**Calculated minimum optical phonon frequency, elastic constant C12 and elastic constant C44 of crystals of four elements**

This brief records the minimum optical phonon frequency, elastic constant C12 and elastic constant C44 calculated for 9 crystals of four elements. All values came from SevenNet-l3i5 calculations run in SevenNet.

```
crystal      structure  min. optical phonon at Γ (cm⁻¹)  C12 (GPa)  C44 (GPa)
Al4Fe2CoRh      P4/mmm                           145.97        171        120
ZrTiMn2O6           R3                           137.48        136         40
VCoNiSi6          I4mm                           137.04        160         70
Nb3VCN3           P3m1                            95.64        252        103
LiSbTeSe          P3m1                            50.33         24         10
HfAl2PbO6        P-3m1                            48.06        107         79
AlGaIn2Sb4       P-4m2                            34.35         21         17
RbLaSn2O6       P4/mmm                            28.35         81         76
MgCd2Hg3Se6       P3m1                            17.12         35         12
```

Where the elastic constant C12 was higher, the minimum optical phonon frequency was usually higher too. Against this, Nb3VCN3 had a higher elastic constant C12 than ZrTiMn2O6 (252 GPa and 136 GPa), while its minimum optical phonon frequency was lower (95.64 cm⁻¹ and 137.48 cm⁻¹).